### On the band gap, density and mean nearest-neighbour distance of crystals of three elements

Collected below are the band gap, density and mean nearest-neighbour distance of 12 crystals of three elements, obtained from r2SCAN+D3(BJ) calculations carried out with the unnamed plane-wave code. The mean atomic mass is not a calculated result. It follows directly from the chemical formula.

| crystal | band gap (eV) | density (g/cm³) | mean nearest-neighbour distance (Å) | mean atomic mass (u) |
|---|---|---|---|---|
| C4S3N5 (P-1) | 0.0 | 2.2 | 1.427 | 17.85 |
| Si3Ge3N8 (P-6) | 3.9 | 4.4 | 1.757 | 29.59 |
| MgZn2O3 (P3m1) | 1.8 | 4.8 | 1.961 | 33.84 |
| CuScO2 (P6_3/mmc) | 2.6 | 4.6 | 1.890 | 35.12 |
| AlInP2 (Ima2) | 1.8 | 3.7 | 2.405 | 50.94 |
| ZrNb3S8 (P-3m1) | 0.0 | 4.3 | 2.485 | 52.20 |
| ScBr2Cl (Pm) | 2.8 | 3.3 | 2.614 | 60.05 |
| Nd2Hf2O7 (Fd-3m) | 1.9 | 8.4 | 2.136 | 68.86 |
| InAuO2 (P4/mmm) | 0.0 | 9.7 | 2.214 | 85.95 |
| InBiSe3 (R3m) | 1.1 | 6.9 | 2.784 | 112.14 |
| YOs4Sb12 (Im-3) | 0.0 | 9.5 | 2.672 | 135.94 |
| Bi2Te2S (R-3m) | 0.6 | 7.4 | 3.014 | 141.04 |

A larger mean nearest-neighbour distance generally goes along with a higher mean atomic mass in this table. The tendency is not without exceptions. Thus AlInP2 has a larger mean nearest-neighbour distance than Nd2Hf2O7 (2.405 Å against 2.136 Å), yet its mean atomic mass is lower: 50.94 u compared with 68.86 u.

In the case of ZrNb3S8 and InAuO2, the trend fails as well. With 2.485 Å, the mean nearest-neighbour distance of ZrNb3S8 is larger than that of InAuO2 (2.214 Å), whereas the mean atomic mass of ZrNb3S8, at 52.20 u, is lower than the 85.95 u of InAuO2. No crystal in the table exceeds Bi2Te2S in mean nearest-neighbour distance (3.014 Å), and none falls below C4S3N5 (1.427 Å).